# Calculated mean nearest-neighbour distance, Fermi velocity and lattice parameter c of crystals of the NiAs type that contain sulfur

We report here the mean nearest-neighbour distance, Fermi velocity and lattice parameter c of 6 crystals of the NiAs type that contain sulfur, as calculated at the HSE06 level in the unnamed code.

| crystal | mean nearest-neighbour distance (Å) | mean Fermi velocity (×10⁵ m/s) | c (Å) |
|---|---|---|---|
| HfS | 2.606 | 5.132 | 7.0653 |
| NbS | 2.506 | 6.741 | 6.5961 |
| TaS | 2.504 | 7.615 | 6.6754 |
| TiS | 2.458 | 3.254 | 6.4490 |
| VS | 2.358 | 4.477 | 6.0436 |
| CoS | 2.304 | 5.064 | 5.2819 |

Crystals with a larger mean nearest-neighbour distance generally have a larger lattice parameter c as well. NbS and TaS depart from this pattern: with 2.506 Å against 2.504 Å, NbS has the larger mean nearest-neighbour distance, yet its lattice parameter c of 6.5961 Å is smaller than the 6.6754 Å found for TaS.